Overview of minimum direct gap and lattice parameter a in crystals of space group I-4m2 that contain arsenic

For 6 crystals of space group I-4m2 that contain arsenic, the minimum direct gap and lattice parameter a were calculated with PBE+D3(BJ) using VASP, and the results are given below. The mean atomic mass requires no calculation beyond the formula itself.

| crystal | minimum direct gap (eV) | a (Å) | mean atomic mass (u) |
|---|---|---|---|
| Al3As2P | 1.8 | 3.96 | 44 |
| Al2BAs3 | 0.9 | 3.76 | 48 |
| Al2GaAs3 | 1.3 | 4.02 | 58 |
| Al3SbAs2 | 1.2 | 4.13 | 59 |
| Al2InAs3 | 1.1 | 4.11 | 66 |
| Al2Ga2InAs5 | 0.6 | 4.07 | 68 |

As a tendency, minimum direct gap and mean atomic mass move in opposite directions across these crystals. Against this tendency, Al3SbAs2 combines a larger minimum direct gap than Al2BAs3 (1.2 eV against 0.9 eV) with a mean atomic mass that is higher (59 u against 48 u). Of all entries, Al3As2P has the largest minimum direct gap, 1.8 eV, and Al2Ga2InAs5 the smallest, 0.6 eV.